With UPET, the formation energy and mean nearest-neighbour distance were computed at the PET-OMat-S level for 9 crystals that contain sulfur, which are collected in the following table.

| crystal | structure | formation energy (eV/atom) | mean nearest-neighbour distance (Å) |
|---|---|---|---|
| Zn3HgS4 | P3m1 | -0.62 | 2.381 |
| Cd5PbS6 | P3m1 | -0.59 | 2.592 |
| Hg4SeS3 | Amm2 | -0.14 | 2.611 |
| MgZn5S6 | P3m1 | -0.91 | 2.366 |
| ZrSeS | Cm | -1.45 | 2.618 |
| ZnGeS2 | R-3m | -0.35 | 2.612 |
| Zn3CdSe2S2 | Cmm2 | -0.71 | 2.433 |
| Ag3AsS3 | R3c | -0.11 | 2.367 |
| V2MnCuS7 | C2 | -0.47 | 2.244 |

Among the listed crystals, the formation energy of Ag3AsS3 is highest and that of ZrSeS is lowest, with -0.11 eV/atom and -1.45 eV/atom respectively. In this table, the formation energy does not follow the mean nearest-neighbour distance in any clear way. ZrSeS and ZnGeS2 have nearly the same mean nearest-neighbour distance (2.618 Å and 2.612 Å), but clearly different values of the formation energy (-1.45 eV/atom and -0.35 eV/atom).